Computed volume per atom and elastic constant C33 for crystals of three elements

Using MACE-MPA-0 in MACE, we calculated the volume per atom and elastic constant C33 of 7 crystals of three elements, and the results are listed below.

| crystal | volume per atom (Å³) | C33 (GPa) |
|---|---|---|
| AlB2N3 (I-4m2) | 7.368 | 480 |
| CoCuPd (P3m1) | 13.089 | 304 |
| FeNi6Pt (P4/mmm) | 11.716 | 289 |
| NbV2O6 (P-3m1) | 9.956 | 280 |
| FeAuPd6 (P4/mmm) | 15.409 | 197 |
| TiAlCo (I4mm) | 13.883 | 154 |
| YbZnS2 (R-3m) | 19.401 | 116 |

- In most cases, the crystals with a larger volume per atom show a lower elastic constant C33.
- Exceptions exist. For CoCuPd, the volume per atom is 13.089 Å³ and the elastic constant C33 304 GPa, for NbV2O6 they are 9.956 Å³ and 280 GPa, so the volume per atom of CoCuPd is larger while its elastic constant C33 is higher.
- The table spans elastic constant C33 values from 116 GPa for YbZnS2 up to 480 GPa for AlB2N3.